For 15 point defects in crystals that contain nitrogen, the outward shift of the neighbours, maximum shift of a host atom and density of states near the Fermi level were calculated with PBEsol using VASP, and the results are collected in the table below.

| crystal | crystal structure | defect | mean outward shift of neighbours (Å) | max. shift of a host atom (Å) | DOS within 0.4 eV of the Fermi level (states/eV per atom) |
|---|---|---|---|---|---|
| NbMo3N4 | P-6m2 | N vacancy (next to 6 Mo), cell of 31 atoms | 0.00 | 0.07 | 0.4 |
| AlBSbN | P3m1 | Al vacancy, cell of 35 atoms | 0.41 | 0.41 | 0.1 |
| Hf2Ti2CN3 | P4/mmm | Hf-on-Ti antisite, cell of 32 atoms | 0.03 | 0.04 | 0.3 |
| GaInAsN | P3m1 | Ga vacancy, cell of 35 atoms | 0.07 | 0.45 | 0.2 |
| ZrN | NiAs type | N vacancy, cell of 35 atoms | 0.04 | 0.08 | 0.3 |
| Hf2TiCN2 | P3m1 | N vacancy (next to 6 Hf), cell of 23 atoms | 0.03 | 0.03 | 0.3 |
| ScV2BrN2 | P-6m2 | N vacancy, cell of 23 atoms | 0.17 | 0.17 | 0.7 |
| ZrTi2CN2 | I4mm | Ti vacancy (next to 4 C and 2 N), cell of 29 atoms | 0.08 | 0.17 | 0.3 |
| Zr2HfCN2 | P3m1 | Hf vacancy, cell of 23 atoms | 0.11 | 0.14 | 0.2 |
| TaNbN2 | P-6 | Ta-on-Nb antisite (site 3 of 3), cell of 36 atoms | −0.01 | 0.01 | 0.1 |
| ZrHfTiN3 | P3m1 | Zr-on-Hf antisite, cell of 24 atoms | 0.03 | 0.03 | 0.3 |
| Ga2AsN | P3m1 | Ga vacancy (3-fold site), cell of 35 atoms | 0.47 | 0.48 | 0.2 |
| TaN | P-62m | Ta vacancy (6-fold site), cell of 35 atoms | 0.06 | 0.10 | 0.2 |
| Zr2HfN3 | P-3m1 | N vacancy (next to 3 Hf and 3 Zr), cell of 23 atoms | 0.04 | 0.04 | 0.3 |
| Nb2WCN2 | P3m1 | N vacancy (next to 6 Nb), cell of 23 atoms | 0.02 | 0.02 | 0.3 |

Of the crystals in the table, the Ga vacancy in Ga2AsN has the largest outward shift of the neighbours (0.47 Å) and the Ta-on-Nb antisite in TaNbN2 the smallest outward shift of the neighbours (−0.01 Å). If the crystals are compared in pairs, the one with the larger outward shift of the neighbours usually also has the larger maximum shift of a host atom. Compare the N vacancy in Hf2TiCN2 with the N vacancy in NbMo3N4: the N vacancy in Hf2TiCN2 has the larger outward shift of the neighbours (0.03 Å against 0.00 Å) but the smaller maximum shift of a host atom (0.03 Å against 0.07 Å).